# A table of point defects in crystals that contain ruthenium with change in volume per atom and distance to the site's neighbours

So we have 19 point defects in crystals that contain ruthenium. For each, the table shows the change in volume per atom and distance to the site's neighbours, calculated with PET-OMat-S. The code was UPET 0.3.1.

```json
[
  {"crystal": "Al4Cu2PtRu", "crystal structure": "Cmm2", "defect": "25% Fe", "change in volume (%)": -1.796, "mean distance to neighbours (Å)": 2.6985},
  {"crystal": "NiRu2", "crystal structure": "P-3m1", "defect": "5.56% Co", "change in volume (%)": -0.987, "mean distance to neighbours (Å)": 2.6133},
  {"crystal": "FeRuBi2O6", "crystal structure": "R3", "defect": "Co-doped, cell of 40 atoms", "change in volume (%)": -1.438, "mean distance to neighbours (Å)": 2.1483},
  {"crystal": "AlCoCuRu", "crystal structure": "I-4m2", "defect": "Fe-doped, cell of 32 atoms", "change in volume (%)": -0.321, "mean distance to neighbours (Å)": 2.5969},
  {"crystal": "Ba2LaRuO6", "crystal structure": "P-1", "defect": "Ir-doped, cell of 40 atoms", "change in volume (%)": 0.143, "mean distance to neighbours (Å)": 1.9874},
  {"crystal": "PtRu", "crystal structure": "P4/mmm", "defect": "Ag-doped, −1.6% biaxial strain in the (001) plane, cell of 32 atoms", "change in volume (%)": 0.740, "mean distance to neighbours (Å)": 2.7844},
  {"crystal": "VRu", "crystal structure": "CsCl type", "defect": "Nb-doped, cell of 32 atoms", "change in volume (%)": 1.320, "mean distance to neighbours (Å)": 2.7460},
  {"crystal": "RuS2", "crystal structure": "Pa-3", "defect": "Se-doped, cell of 24 atoms", "change in volume (%)": 1.240, "mean distance to neighbours (Å)": 2.3952},
  {"crystal": "Al4CuRu", "crystal structure": "I422", "defect": "Ga-doped, cell of 24 atoms", "change in volume (%)": 1.044, "mean distance to neighbours (Å)": 3.0757},
  {"crystal": "Li2RuSb2", "crystal structure": "Cmcm", "defect": "25% Sn", "change in volume (%)": 0.013, "mean distance to neighbours (Å)": 3.0925},
  {"crystal": "Al2CoRu", "crystal structure": "I4/mmm", "defect": "12.5% Pt", "change in volume (%)": 0.373, "mean distance to neighbours (Å)": 2.6007},
  {"crystal": "Ta2NbRu9", "crystal structure": "Cmmm", "defect": "11.1% Pt", "change in volume (%)": 0.625, "mean distance to neighbours (Å)": 2.7799},
  {"crystal": "RuSe2", "crystal structure": "Pa-3", "defect": "Ta-doped, cell of 24 atoms", "change in volume (%)": 2.766, "mean distance to neighbours (Å)": 2.5805},
  {"crystal": "BaCuRuAs2", "crystal structure": "I-4m2", "defect": "Ca-doped, cell of 25 atoms", "change in volume (%)": -2.265, "mean distance to neighbours (Å)": 3.3837},
  {"crystal": "AlGa5Ru6", "crystal structure": "Pmmm", "defect": "16.7% Cu", "change in volume (%)": 0.119, "mean distance to neighbours (Å)": 2.7031},
  {"crystal": "IrRu4", "crystal structure": "P-3m1", "defect": "12.5% Mn", "change in volume (%)": -2.046, "mean distance to neighbours (Å)": 2.6208},
  {"crystal": "RhRu5", "crystal structure": "Pmm2", "defect": "5% Pt", "change in volume (%)": 0.495, "mean distance to neighbours (Å)": 2.7163},
  {"crystal": "Ru", "crystal structure": "hcp", "defect": "6.25% V", "change in volume (%)": -0.291, "mean distance to neighbours (Å)": 2.6820},
  {"crystal": "IrRu5", "crystal structure": "R32", "defect": "Pt-doped, cell of 24 atoms", "change in volume (%)": 0.252, "mean distance to neighbours (Å)": 2.7153}
]
```

For the distance to the site's neighbours, the two ends are Ca-doped BaCuRuAs2 at 3.3837 Å and Ir-doped Ba2LaRuO6 at 1.9874 Å. What about the change in volume per atom and the distance to the site's neighbours? In this table I don't see a clear link between them. Average the distance to the site's neighbours over the 4 crystals that contain copper. You get 2.9387 Å. Over the rest, 2.6110 Å.